Transverse speed of sound, shear modulus and mean nearest-neighbour distance of crystals that contain antimony from calculation

We calculate the transverse speed of sound, shear modulus and mean nearest-neighbour distance of 14 crystals that contain antimony with PET-OMat-S, using UPET 0.3.1, and collect the results in the table below.

| crystal | transverse speed of sound (km/s) | shear modulus (GPa) | mean nearest-neighbour distance (Å) |
|---|---|---|---|
| LuY3Ni4Sb4 (P-43m) | 2.81 | 60.1 | 2.731 |
| AlBSb2 (P-4m2) | 2.78 | 37.5 | 2.444 |
| Al6Sb3AsP2 (Pmm2) | 3.10 | 34.4 | 2.501 |
| Al6Sb3As2P (Pmm2) | 2.98 | 33.2 | 2.519 |
| Al4Ga2Sb3As3 (Pm) | 2.72 | 32.0 | 2.553 |
| Al2Ga2Sb3P (Cmm2) | 2.64 | 31.0 | 2.539 |
| Al3Sb2As (P3m1) | 2.77 | 30.2 | 2.596 |
| In4SbP3 (Cm) | 2.35 | 27.0 | 2.610 |
| GaIn2Sb2P (P3m1) | 2.11 | 22.9 | 2.650 |
| In4SbAs3 (Amm2) | 2.04 | 22.3 | 2.704 |
| AlGaIn3Sb5 (R3m) | 1.94 | 19.4 | 2.774 |
| Cs2AgSbBr6 (Fm-3m) | 1.30 | 7.5 | 3.070 |
| In2Au2SnSb (R3m) | 0.83 | 6.3 | 2.913 |
| InAu2SnSb (P3m1) | 0.60 | 3.6 | 2.847 |

Sort the table by transverse speed of sound, and the mean nearest-neighbour distance mostly decreases along it. Compare LuY3Ni4Sb4 and Al2Ga2Sb3P: the transverse speed of sound is 2.81 km/s for LuY3Ni4Sb4 and 2.64 km/s for Al2Ga2Sb3P, while the mean nearest-neighbour distance is 2.731 Å and 2.539 Å. So LuY3Ni4Sb4 has the higher transverse speed of sound but a larger mean nearest-neighbour distance. Compare Al6Sb3As2P and AlBSb2 as well. Of the two, Al6Sb3As2P shows the higher transverse speed of sound, 2.98 km/s against 2.78 km/s, and still its mean nearest-neighbour distance of 2.519 Å is larger than the 2.444 Å of AlBSb2. The mean nearest-neighbour distance ranges from 2.444 Å for AlBSb2 up to 3.070 Å for Cs2AgSbBr6.